# The volume per atom, formation energy and density of states near the Fermi level of some crystals that contain tellurium

The table lists the volume per atom, formation energy and density of states near the Fermi level of 10 crystals that contain tellurium. All values were calculated with OFR2 in VASP.

| crystal | structure | volume per atom (Å³) | formation energy (eV/atom) | DOS within 0.2 eV of the Fermi level (states/eV per atom) |
|---|---|---|---|---|
| BeTe | NiAs type | 19.07 | 0.0522 | 0.170 |
| CdAu2GeTe4 | I-42m | 30.92 | -0.1099 | 0.102 |
| CdAu2SnTe4 | I-42m | 32.47 | -0.1560 | 0.094 |
| HfTe | NiAs type | 22.68 | -0.6600 | 0.322 |
| TiTe | WC type | 20.78 | -0.7039 | 0.314 |
| HfTe | WC type | 22.86 | -0.7588 | 0.121 |
| ZrTe | NiAs type | 23.53 | -0.9451 | 0.386 |
| ZrTe | WC type | 23.66 | -1.0173 | 0.152 |
| LuTe | WC type | 26.77 | -1.2122 | 1.006 |
| YTe | WC type | 28.63 | -1.4283 | 1.347 |

The density of states near the Fermi level is highest for YTe, at 1.347 states/eV per atom. It is lowest for CdAu2SnTe4, at 0.094 states/eV per atom. In most cases, a higher formation energy goes with a lower density of states near the Fermi level. There may be exceptions. An exception is HfTe (NiAs type). Its formation energy is higher than that of ZrTe (WC type), at -0.6600 eV/atom against -1.0173 eV/atom. Its density of states near the Fermi level is higher, though, at 0.322 states/eV per atom against 0.152 states/eV per atom. We can follow one element down its group: TiTe 0.314 states/eV per atom, ZrTe (WC type) 0.152 states/eV per atom, HfTe (WC type) 0.121 states/eV per atom. The density of states near the Fermi level drops from each crystal to the next.